# Table of formation energy and Poisson's ratio for crystals that contain zirconium

The table holds 8 crystals that contain zirconium with their formation energy and Poisson's ratio, all calculated with PBE using VASP.

| crystal | structure | formation energy (eV/atom) | Poisson's ratio |
|---|---|---|---|
| Zr2HfN3 | I4/mmm | -1.7632 | 0.25 |
| ZrVN2 | P-6m2 | -1.2219 | 0.29 |
| ZrC | rock salt | -0.9251 | 0.21 |
| ZrIn3N4 | Pm-3m | -0.0733 | 0.33 |
| Zr2CN | P4/mmm | -1.3908 | 0.21 |
| ZrHfO4 | I-4m2 | -3.5135 | 0.38 |
| Zr3NbN4 | Pm-3m | -1.5611 | 0.26 |
| Zr2HfN3 | Immm | -1.7662 | 0.25 |

I get the lowest formation energy for ZrHfO4 (-3.5135 eV/atom) and the highest formation energy for ZrIn3N4 (-0.0733 eV/atom). The Poisson's ratio does not follow the formation energy in any obvious way here. I split the table: the 3 crystals that contain hafnium average -2.3476 eV/atom in formation energy, the remaining ones -1.0344 eV/atom.